## Computed ionisation energy, minimum direct gap and electron affinity for films that contain oxygen

Below are 10 films that contain oxygen with their ionisation energy, minimum direct gap and electron affinity, each calculated with PBEsol using Quantum ESPRESSO.

| crystal | crystal structure | film | ionisation energy (eV) | minimum direct gap (eV) | electron affinity (eV) |
|---|---|---|---|---|---|
| TiSiO4(100) | Cmmm | 12.5 Å | 7.587 | 1.26 | 6.3 |
| In2O3(0001) | – | 10 Å, In at the surface | 6.581 | 1.42 | 5.2 |
| TiO2(001) | – | 7 Å, O at the surface | 6.242 | 1.88 | 4.7 |
| K3S2Cl3O7(010) | – | 8 Å, S at the surface | 6.162 | 3.41 | 2.8 |
| Nb2O5(010) | Pmmn | 6.4 Å | 5.816 | 2.84 | 4.0 |
| Mg2ZnBeO4(110) | – | 8 Å, Be at the surface | 5.608 | 3.02 | 3.0 |
| Ba2YNbO6(110) | Fm-3m | 8.9 Å | 5.364 | 2.36 | 3.0 |
| Li5AlO4(010) | Pmmn | 6.4 Å | 4.868 | 3.18 | 1.7 |
| CaMgO4(001) | P2_1/c | 5.2 Å | 4.689 | 3.24 | 1.5 |
| LaYO3(010) | P2_1/m | 5.6 Å | 3.872 | 2.72 | 1.3 |

In general, crystals with a larger minimum direct gap have a smaller electron affinity, although the relation is only approximate. One exception is K3S2Cl3O7(010), with a minimum direct gap of 3.41 eV and an electron affinity of 2.8 eV, compared with LaYO3(010), with a minimum direct gap of 2.72 eV and an electron affinity of 1.3 eV. Its minimum direct gap is larger, but its electron affinity is larger.